Calculated maximum gap near the Fermi level and maximum atomic spin moment for antimony-doped crystals

For this comparison I took 14 antimony-doped crystals and calculated their maximum gap near the Fermi level and maximum atomic spin moment with PBEsol, using GPAW.

```
crystal    crystal structure                                                              defect  max. gap near the Fermi level (eV)  max. spin moment of an atom (μB)
Pt3Se5S                    –                                   Sb-doped, sheet, cell of 36 atoms                               1.078                              0.06
Zn2TeSe                  R3m                                          Sb-doped, cell of 28 atoms                               0.548                              0.16
Si2GeN4               P2_1/m                                          Sb-doped, cell of 28 atoms                               1.905                              0.17
Zn3CdS4                P-43m                                          Sb-doped, cell of 32 atoms                               1.225                              0.17
Si7Ge5N16                 P1                                          Sb-doped, cell of 28 atoms                               1.885                              0.19
AlAgS2                 I-42d                                          Sb-doped, cell of 32 atoms                               0.783                              0.20
ZnGa2S4                  I-4                                          Sb-doped, cell of 35 atoms                               1.265                              0.21
Mg2TeSe               Pmn2_1                                          Sb-doped, cell of 32 atoms                               1.106                              0.22
SiO2                    C2/c                                          Sb-doped, cell of 24 atoms                               3.485                              0.22
K3Na3B2S6                P-1                                          Sb-doped, cell of 28 atoms                               1.155                              0.27
LiHS                  Pmc2_1                                          Sb-doped, cell of 24 atoms                               1.785                              0.29
CaPbF4                  R-3m  Sb-doped, −1% biaxial strain in the (0001) plane, cell of 24 atoms                               3.189                              0.33
BeF2                  P6_222                                          Sb-doped, cell of 27 atoms                               2.648                              0.37
MnSe               rock salt                                          Sb-doped, cell of 28 atoms                               0.321                              3.98
```

If I sort the table by maximum gap near the Fermi level, Sb-doped SiO2 comes out on top at 3.485 eV and Sb-doped MnSe at the bottom at 0.321 eV. In this table I find no clear connection between the maximum atomic spin moment and the maximum gap near the Fermi level. On average, the maximum gap near the Fermi level is 0.763 eV for the 4 crystals that contain selenium and 1.933 eV for the rest.